We calculate the distance to the site's neighbours and change in volume per atom of 11 point defects in crystals that contain oxygen with MACE-MPA-0, using MACE, and collect the values in the table below.

| crystal | crystal structure | defect | mean distance to neighbours (Å) | change in volume (%) |
|---|---|---|---|---|
| Sr2MgSO6 | Fm-3m | Ag-doped, cell of 40 atoms | 2.245 | 3.428 |
| MgTi2O5 | Cmcm | Zr-doped, cell of 48 atoms | 2.108 | 1.605 |
| Zr3HfO8 | Pmm2 | Bi-doped, cell of 24 atoms | 2.287 | 3.982 |
| TiO2 | rutile | 6.25% La | 2.332 | 6.874 |
| ZrO2 | P4_2/nmc | 12.5% N | 2.124 | 1.499 |
| Ba2SrTi3O9 | Pmm2 | 8.33% Ta | 1.992 | 0.966 |
| PbO2 | rutile | Se-doped, cell of 24 atoms | 2.695 | 5.722 |
| SiO2 | I-42d | F-doped, cell of 24 atoms | 1.768 | 1.799 |
| GeO2 | Pbcn | 12.5% Ag | 2.072 | 3.690 |
| Ca2SnO4 | Pbam | P-doped, cell of 28 atoms | 2.589 | 5.180 |
| K2TaNbO6 | P4/mmm | 16.7% Cl | 2.313 | 12.882 |

K2TaNbO6 with 16.7% Cl has the largest change in volume per atom in the table, at 12.882 %, and Ba2SrTi3O9 with 8.33% Ta the smallest, at 0.966 %. A larger change in volume per atom tends to go with a larger distance to the site's neighbours in this table. F-doped SiO2 departs from this tendency: its change in volume per atom is larger than that of ZrO2 with 12.5% N (1.799 % against 1.499 %), yet its distance to the site's neighbours is smaller (1.768 Å against 2.124 Å).